Crystals that contain bromine, band gap and mean nearest-neighbour distance

This entry collects band gap and mean nearest-neighbour distance of 9 crystals that contain bromine. We calculated everything with PBE+D3(BJ), using VASP. The mean atomic mass is not a calculated result. It follows directly from the formula.

```
crystal,mean atomic mass (u),band gap (eV),mean nearest-neighbour distance (Å)
CuAsBr4 (C2/m),76.35,0.235,2.6371
Zr2Br3Cl3 (P-62m),66.06,0.000,2.6015
BeBrCl (Pccm),41.46,5.487,2.1082
Au5HBr4 (I4/mmm),130.55,0.000,2.2452
CdGeBr6 (R3),83.06,1.294,2.5509
AuBr (I4_1/amd),138.44,1.753,2.4327
LaBr3 (P6_3/m),94.66,3.150,3.0907
Zn2AsBr (R3m),71.40,0.000,2.4427
GaCuI2Br2 (C2/m),91.15,0.000,2.6941
```

LaBr3 comes out with the largest mean nearest-neighbour distance, 3.0907 Å. The smallest mean nearest-neighbour distance belongs to BeBrCl, at 2.1082 Å. Band gap and mean nearest-neighbour distance look unrelated in this set, at least as far as we can tell from the table.